## Crystals that contain chlorine: calculated Young's modulus and maximum zone-centre phonon frequency without LO shift

We calculated the Young's modulus and maximum zone-centre phonon frequency without LO shift of 7 crystals that contain chlorine with PET-OMAD-S+D3(BJ) in UPET. The results are collected in the table below.

```
crystal             Young's modulus (GPa)  max. phonon at Γ, no LO shift (cm⁻¹)
ZrTiN2Cl2 (P2/m)                    71.92                                   729
Zn2PCl (P3m1)                       45.65                                   381
Zn2NCl (P3m1)                       41.82                                   606
Zn2NCl (R3m)                        40.29                                   608
Mg2CdCl6 (C2/m)                     35.08                                   352
Cd3Bi2S2Cl8 (C2/m)                  34.60                                   355
CaMg2Cl6 (C2/m)                     34.38                                   349
```

Of all crystals in the table, ZrTiN2Cl2 has the highest Young's modulus and CaMg2Cl6 the lowest. The maximum zone-centre phonon frequency without LO shift and the Young's modulus tend to rise together: a higher maximum zone-centre phonon frequency without LO shift usually goes with a higher Young's modulus. Zn2NCl (R3m) and Zn2PCl do not follow this tendency. Zn2NCl (R3m) has the higher maximum zone-centre phonon frequency without LO shift (608 cm⁻¹ against 381 cm⁻¹), but its Young's modulus is lower (40.29 GPa against 45.65 GPa). Split the table in two groups. The 3 crystals that contain nitrogen have a mean Young's modulus of 51.34 GPa, and all others have a mean of 37.43 GPa.